The table below lists the density and formation energy of 13 crystals of three elements. I calculated all values with LDA in CP2K.

| crystal | density (g/cm³) | formation energy (eV/atom) |
|---|---|---|
| ZrSiO4 (P2) | 3.14 | -3.20 |
| Si3C3N8 (Pm) | 3.41 | -0.37 |
| ScAlN2 (P4/mmm) | 4.29 | -1.86 |
| AlB3Sb4 (P-6m2) | 5.18 | 0.99 |
| ScB2As3 (P-3m1) | 5.27 | 0.08 |
| In2SbAs (P-4m2) | 5.78 | -0.14 |
| GeTe3S (Cm) | 5.89 | 0.02 |
| ZrSnSe4 (C2/m) | 5.94 | -0.79 |
| LaScO3 (cubic perovskite) | 6.04 | -3.69 |
| MnCdTe2 (P-3m1) | 7.05 | -0.08 |
| TiPbTe3 (R3m) | 7.43 | -0.49 |
| Hg3PbSe4 (P-43m) | 7.73 | -0.17 |
| Zr2SiPb (Pmn2_1) | 8.64 | -0.54 |

Sorting the table by formation energy does not bring the density values into any recognizable order. Averaged over the 3 crystals that contain scandium, the formation energy is -1.82 eV/atom, against -0.48 eV/atom for the rest.